## Table of band gap and formation energy for crystals that contain nitrogen

I calculated the band gap and formation energy for 9 crystals that contain nitrogen with PBE+D3(BJ), using CP2K 2026.2, and list the results below. The mean atomic mass column comes from the formula alone, not from the calculations.

| crystal | structure | mean atomic mass (u) | band gap (eV) | formation energy (eV/atom) |
|---|---|---|---|---|
| AlIn3N4 | P-6m2 | 53.43 | 0.000 | 0.3090 |
| In5AsP3N | Cc | 75.60 | 0.000 | -0.0908 |
| Al2AsN | P3m1 | 35.72 | 0.000 | -0.4384 |
| AlGaAsN | Pmm2 | 46.41 | 0.000 | -0.3792 |
| Ga2InAsN2 | I-4m2 | 59.53 | 0.000 | -0.0933 |
| Ga2AsN | R3m | 57.09 | 0.000 | -0.0813 |
| InBSbN | P3m1 | 65.35 | 0.000 | 0.1442 |
| SrSnNCl | R3m | 63.95 | 1.559 | -1.0236 |
| NaLiH8C6N6O8 | P1 | 10.74 | 4.583 | -0.8849 |

- Of all entries, AlIn3N4 shows the highest formation energy (0.3090 eV/atom) and SrSnNCl the lowest (-1.0236 eV/atom).
- I see a general tendency for the band gap to decrease as the formation energy increases.
- NaLiH8C6N6O8 goes against this. Its formation energy is higher than that of SrSnNCl (-0.8849 eV/atom against -1.0236 eV/atom), yet its band gap is larger (4.583 eV against 1.559 eV).
- The 4 crystals that contain indium have a mean formation energy of 0.0673 eV/atom, against -0.5615 eV/atom for the others.